# Calculated densities of states near the Fermi level for crystals of two elements

The densities of states near the Fermi level of 7 crystals of two elements were calculated with r2SCAN in VASP 6.6.1 and are gathered in the table that follows. Atomic positions and cells were taken from a prior relaxation with PBEsol. No calculation lies behind the mean atomic mass, which is determined by the composition given in the formula.

| crystal | structure | DOS within 0.2 eV of the Fermi level (states/eV per atom) | mean atomic mass (u) |
|---|---|---|---|
| Ge3Sn5 | P-43m | 0.02 | 101 |
| InAg3 | Pmm2 | 0.28 | 110 |
| Nb3Ga2 | P4/mbm | 0.37 | 84 |
| LaSi2 | I4_1/amd | 0.48 | 65 |
| AlNi | P3m1 | 0.55 | 43 |
| FePd | P4/mmm | 0.58 | 81 |
| Cr3Ga | Pm-3n | 0.64 | 56 |

The density of states near the Fermi level and the mean atomic mass largely move against each other, and a lower mean atomic mass is found mostly among the crystals whose density of states near the Fermi level is higher. Compare InAg3 with Ge3Sn5. The former has the higher density of states near the Fermi level, 0.28 states/eV per atom against 0.02 states/eV per atom, but its mean atomic mass is higher, 110 u against 101 u.